Calculated volume per atom and minimum direct gap for crystals of space group Aem2

The table lists the volume per atom and minimum direct gap of 13 crystals of space group Aem2, calculated with PBEsol in VASP.

| crystal | volume per atom (Å³) | minimum direct gap (eV) |
|---|---|---|
| LaYMgO4 | 12.8 | 3.9 |
| ZnIn2Se4 | 26.5 | 0.8 |
| GaInHgTe4 | 32.7 | 0.3 |
| LaLuMgO4 | 12.7 | 4.0 |
| LaMgAlO4 | 13.0 | 2.6 |
| GaInHgS4 | 23.4 | 0.8 |
| GaInHgSe4 | 26.5 | 0.3 |
| GaH3NF3 | 9.0 | 5.5 |
| LaMgScO4 | 12.5 | 3.6 |
| Al2Ga2SbAs2P | 23.5 | 0.7 |
| In2CdSe4 | 28.2 | 0.7 |
| AlIn3AsP3 | 24.7 | 0.8 |
| LiGaTeS | 24.3 | 1.0 |

Of all entries, GaInHgTe4 reaches the largest volume per atom (32.7 Å³), while GaH3NF3 stays at the smallest (9.0 Å³). The table shows a tendency for the minimum direct gap to decrease as the volume per atom increases. ZnIn2Se4 breaks the pattern relative to Al2Ga2SbAs2P. Its volume per atom is larger (26.5 Å³ against 23.5 Å³), and still its minimum direct gap is larger (0.8 eV against 0.7 eV). The mean volume per atom is 27.0 Å³ for the 6 crystals that contain indium and 15.4 Å³ for all others.